Effective electron mass, effective hole mass, band gap and volume per atom across crystals that contain oxygen

Below you'll find 9 crystals that contain oxygen with their effective electron mass, effective hole mass, band gap and volume per atom. These are calculated values. The method was PBEsol, run in VASP.

| crystal | structure | electron mass (mₑ) | hole mass (mₑ) | band gap (eV) | volume per atom (Å³) |
|---|---|---|---|---|---|
| Ca8Bi3SbO2 | Amm2 | 0.2 | 0.195 | 0.76 | 25.620 |
| Sr3PbO4 | Pm-3m | 0.3 | 0.161 | 1.49 | 16.991 |
| K3TaNb2O9 | P4mm | 0.4 | 1.596 | 1.52 | 12.750 |
| ZrSeO | P-4m2 | 0.5 | 0.520 | 0.82 | 21.061 |
| BaSc2B2O7 | R32 | 0.6 | 2.461 | 4.27 | 17.524 |
| IClO | R-3 | 0.7 | 1.153 | 1.03 | 25.368 |
| CsNbWO6 | Imma | 0.8 | 1.556 | 2.79 | 15.618 |
| Ti3N2O3 | Cmc2_1 | 1.3 | 1.389 | 1.75 | 11.374 |
| MgMoO4 | I4_1/amd | 1.5 | 3.774 | 3.68 | 12.453 |

- The volume per atom ranges from 11.374 Å³ for Ti3N2O3 to 25.620 Å³ for Ca8Bi3SbO2.
- Volume per atom and band gap mostly move in opposite directions. Where the volume per atom is larger, the band gap is usually smaller.
- Compare BaSc2B2O7 with K3TaNb2O9. BaSc2B2O7 has the larger volume per atom of the two, 17.524 Å³ against 12.750 Å³. Its band gap is still larger, 4.27 eV against 1.52 eV.